This table collects calculated minimum direct gap, electron affinity and ionisation energy for 14 films with (11-20) faces. The calculations used HSE06@PBE and were carried out in GPAW. The crystal structures were relaxed with PBEsol before these calculations.

```
crystal,crystal structure,film,minimum direct gap (eV),electron affinity (eV),ionisation energy (eV)
Na3YCl6(11-20),R-3,10.5 Å,5.929,2.1,8.046
CsKBr2(11-20),P-3m1,4.7 Å,5.448,1.6,7.015
MgZn3S4(11-20),P3m1,9.6 Å,3.929,3.0,6.958
MgZnCd2S4(11-20),P3m1,6.0 Å,3.396,3.4,6.790
ZnSiN2(11-20),R3m,6.1 Å,2.856,3.8,6.642
ZnCdSe2(11-20),R3m,4.1 Å,3.003,3.4,6.395
MgTe(11-20),wurtzite,6.8 Å,3.489,2.8,6.269
Al2AsP(11-20),R3m,11.8 Å,2.209,4.2,5.921
SiGe(11-20),R-3m,"3.9 Å, H-capped",2.820,2.6,5.394
AlSb(11-20),wurtzite,6.5 Å,1.425,4.3,5.333
AlIn2Sb3(11-20),P3m1,4.5 Å,1.868,3.5,5.190
Al2CS(11-20),P3m1,5.2 Å,1.627,3.4,5.041
K2Be2AsP(11-20),P-6m2,5.7 Å,2.371,2.2,4.339
Ca2SbCl(11-20),P3m1,11.4 Å,1.878,2.4,4.276
```

There is a positive tendency: where the ionisation energy is higher, the minimum direct gap is usually larger. One exception is AlSb(11-20) compared with K2Be2AsP(11-20). Its ionisation energy of 5.333 eV exceeds the 4.339 eV of K2Be2AsP(11-20), while its minimum direct gap of 1.425 eV is smaller than the 2.371 eV of K2Be2AsP(11-20).

Likewise, ZnSiN2(11-20) has a higher ionisation energy than MgTe(11-20) (6.642 eV and 6.269 eV), while its minimum direct gap of 2.856 eV is smaller than the 3.489 eV found for MgTe(11-20). A mean minimum direct gap of 1.782 eV is found for the 4 crystals that contain aluminium. The other crystals average 3.512 eV.